Density, density of states near the Fermi level, Fermi velocity and mean nearest-neighbour distance of crystals that contain titanium

Using VASP and LAK, the density, density of states near the Fermi level, Fermi velocity and mean nearest-neighbour distance were calculated for 15 crystals that contain titanium, as listed in the table below.

```
crystal     structure  density (g/cm³)  DOS within 0.2 eV of the Fermi level (states/eV per atom)  mean Fermi velocity (×10⁵ m/s)  mean nearest-neighbour distance (Å)
LiTiO2         P4/mmm              4.1                                                       0.29                           5.108                                 1.99
TiMoC2           R-3m              6.7                                                       0.32                           5.336                                 2.18
TiWC2            R-3m             10.2                                                       0.30                           6.093                                 2.18
TiTaC2           R-3m              9.6                                                       0.28                           7.225                                 2.21
ZrTiN2         P4/mmm              6.2                                                       0.43                           7.227                                 2.24
TiAl2Co        P4/mmm              4.8                                                       0.67                           3.342                                 2.56
TiSi2          I4/mmm              4.1                                                       0.63                           5.260                                 2.61
TiNbGe2          Cmmm              7.0                                                       0.49                           4.398                                 2.64
TiAlMo   half-Heusler              4.8                                                       1.48                           2.041                                 2.67
TiRu        CsCl type              8.2                                                       0.20                           7.085                                 2.69
TiAl2Pt        P4/mmm              8.0                                                       0.33                           4.315                                 2.70
TiAl3            Cmmm              3.3                                                       0.49                           5.089                                 2.75
Ti2AlMo       Heusler              5.5                                                       0.64                           3.323                                 2.78
TiMo        CsCl type              7.2                                                       1.88                           4.004                                 2.78
TiAl           P4/mmm              3.8                                                       0.76                           4.212                                 2.83
```

Crystals with a higher Fermi velocity mostly have a lower density of states near the Fermi level. ZrTiN2 does not fit this tendency. Its Fermi velocity is higher than that of LiTiO2 (7.227 ×10⁵ m/s against 5.108 ×10⁵ m/s), yet its density of states near the Fermi level is higher (0.43 states/eV per atom against 0.29 states/eV per atom). Averaged over the 4 crystals that contain molybdenum, the density of states near the Fermi level is 1.08 states/eV per atom. For the rest it is 0.44 states/eV per atom. TiMo has the highest density of states near the Fermi level in the table, at 1.88 states/eV per atom, and TiRu the lowest, at 0.20 states/eV per atom.